Calculated Debye temperature and lattice parameter a of crystals of the Cu3Au type

Here you will find 13 crystals of the Cu3Au type, each with its Debye temperature and lattice parameter a. None of these values are measured. They come from PET-OMat-S calculations run in UPET 0.3.1.

\begin{tabular}{lrr}
\hline
crystal & elastic Debye temperature (K) & a (Å) \\
\hline
PrTl3 & 123.41 & 4.87 \\
CeSn3 & 216.17 & 4.72 \\
YIn3 & 181.05 & 4.66 \\
Mg3In & 250.06 & 4.49 \\
Mg3Hg & 194.86 & 4.41 \\
YAu3 & 111.23 & 4.36 \\
LuAl3 & 410.02 & 4.21 \\
YPd3 & 286.25 & 4.13 \\
Al3Cu & 353.48 & 3.92 \\
AlPt3 & 291.39 & 3.92 \\
Pd3Ru & 344.48 & 3.90 \\
PdRu3 & 491.16 & 3.83 \\
Al3Co & 530.34 & 3.79 \\
\hline
\end{tabular}

Across the table, a higher Debye temperature tends to go with a smaller lattice parameter a. Compare CeSn3 with YAu3. Although CeSn3 has the higher Debye temperature (216.17 K, against 111.23 K), its lattice parameter a of 4.72 Å is larger than the 4.36 Å of YAu3. The mean Debye temperature is 396.31 K among the 4 crystals that contain aluminium and 244.30 K among the others. Al3Co has the highest Debye temperature in the table, at 530.34 K. The lowest Debye temperature belongs to YAu3, at 111.23 K.